Computed bulk modulus and transverse speed of sound of selected crystals of space group P-6m2 that contain silver

For 14 crystals of space group P-6m2 that contain silver, we calculated the bulk modulus and transverse speed of sound with EAM, using LAMMPS 22 Jul 2025, and collect the results in the following table.

| crystal | bulk modulus (GPa) | transverse speed of sound (km/s) |
|---|---|---|
| AlAg | 92.74 | 2.019 |
| Co3Ag | 154.71 | 2.358 |
| CoAg3 | 120.37 | 2.022 |
| Co6NiAg | 164.42 | 2.462 |
| Co2CuAg | 140.69 | 2.194 |
| Ag3Pd | 112.77 | 1.798 |
| NiAg3 | 109.58 | 1.862 |
| Cu7Ag | 136.13 | 2.108 |
| TiCo2Ag | 134.37 | 2.437 |
| AlCo2Ag | 126.87 | 2.481 |
| CoCuAg2 | 129.95 | 2.008 |
| NiAg9 | 107.87 | 1.770 |
| CoCu2Ag | 121.04 | 1.836 |
| Co2AgPd | 161.11 | 2.244 |

The bulk modulus is highest for Co6NiAg (164.42 GPa) and lowest for AlAg (92.74 GPa). Looking down the table, one sees that the bulk modulus mostly follows the transverse speed of sound: crystals with a higher transverse speed of sound usually have a higher bulk modulus. A comparison of AlCo2Ag with Co2CuAg runs against this tendency: AlCo2Ag has a higher transverse speed of sound (2.481 km/s against 2.194 km/s), and yet its bulk modulus, 126.87 GPa, is lower than the 140.69 GPa of Co2CuAg. The tendency is broken again by AlAg and Ag3Pd. For AlAg we find a higher transverse speed of sound than for Ag3Pd, namely 2.019 km/s against 1.798 km/s, and yet a bulk modulus of 92.74 GPa, which is lower than the 112.77 GPa found for Ag3Pd. Co6NiAg and AlCo2Ag have nearly the same transverse speed of sound (2.462 km/s and 2.481 km/s), but their bulk modulus differs clearly: 164.42 GPa for Co6NiAg and 126.87 GPa for AlCo2Ag. The 9 crystals that contain cobalt have a mean bulk modulus of 139.28 GPa, compared with 111.82 GPa for the remaining crystals.